For 15 crystals that contain titanium, we calculated the density, mean nearest-neighbour distance and formation energy. The calculations used LDA and were carried out in the unnamed code. With LDA, crystals usually come out slightly too small. Their densities are then slightly too high.

```
crystal	structure	density (g/cm³)	mean nearest-neighbour distance (Å)	formation energy (eV/atom)
Sr2HfTiO6	I4/m	6.74	2.0740	-3.6188
CaEuTi2O6	I-42m	5.82	2.0291	-3.5584
Ca2ZrTiO6	I4/m	4.50	2.0354	-3.5531
TiO2	rutile	4.40	1.9280	-3.3980
TiSiO4	P-6m2	1.93	1.6523	-3.1494
HfTiVN3	P3m1	9.29	2.0993	-1.8349
TiNbN2	I4_1/amd	7.20	2.1021	-1.7733
KTiSeS	Pmm2	2.92	2.5029	-1.0849
HfTiSi2	Cmmm	7.72	2.6051	-0.5604
TiGe2	Fddd	7.09	2.5846	-0.5326
Ti2CuRu	P2_1/m	7.79	2.4666	-0.2152
Ti2TaCu6Pt3	Pmm2	12.98	2.5812	-0.1822
TiW	Cmmm	12.64	2.6787	-0.0548
Ti2Cu3Mo	P3m1	7.98	2.5860	0.1484
Ti4Fe8SnC3	Pm-3m	8.08	2.3159	0.2393
```

Of all the crystals here, Ti4Fe8SnC3 has the highest formation energy, at 0.2393 eV/atom. Sr2HfTiO6 has the lowest, at −3.6188 eV/atom. In most cases, the crystals with the larger mean nearest-neighbour distance also show the higher formation energy.

HfTiSi2 and Ti4Fe8SnC3 go against this tendency. HfTiSi2 has the larger mean nearest-neighbour distance, 2.6051 Å against 2.3159 Å. Yet its formation energy is lower, −0.5604 eV/atom against 0.2393 eV/atom. Crystals that contain oxygen number 5 here. They have a mean formation energy of −3.4555 eV/atom, while the others have one of −0.5851 eV/atom. The mean nearest-neighbour distance of Sr2HfTiO6 is 2.0740 Å, and that of TiNbN2 is 2.1021 Å. These are nearly the same. The formation energy, −3.6188 eV/atom against −1.7733 eV/atom, is clearly not.